## A comparison of maximum gap near the Fermi level and maximum atomic spin moment across point defects in crystals that contain oxygen

For 8 point defects in crystals that contain oxygen, the maximum gap near the Fermi level and maximum atomic spin moment were calculated with PBEsol, using CP2K, and the results are collected in the following table. Prior to these calculations, all structures were relaxed with r2SCAN.

```
crystal    crystal structure                                       defect  max. gap near the Fermi level (eV)  max. spin moment of an atom (μB)
MgZnSiO4                Imma                 Zn vacancy, cell of 27 atoms                               3.078                               0.0
In2Ge2O7               Fd-3m                   Ga-doped, cell of 44 atoms                               1.185                               0.1
Rb3NbO8                I-42m  Rb vacancy (12-fold site), cell of 23 atoms                               2.657                               0.1
LuScTa2O8                 P2   Ta vacancy (site 1 of 2), cell of 23 atoms                               2.574                               0.3
TiO2                I4_1/amd                   Au-doped, cell of 30 atoms                               0.927                               0.3
ZrO2                  Pca2_1                                       25% Ca                               3.163                               0.6
LiTaO3                   R3c                                      8.33% N                               1.930                               0.8
PbTiO3                  P4mm                   Mn-doped, cell of 40 atoms                               1.265                               2.8
```

The table offers no clear connection between the maximum atomic spin moment of a crystal and its maximum gap near the Fermi level. Mn-doped PbTiO3 stands at the upper end of the range, with a maximum atomic spin moment of 2.8 μB, and the Zn vacancy in MgZnSiO4 at the lower end, with 0.0 μB.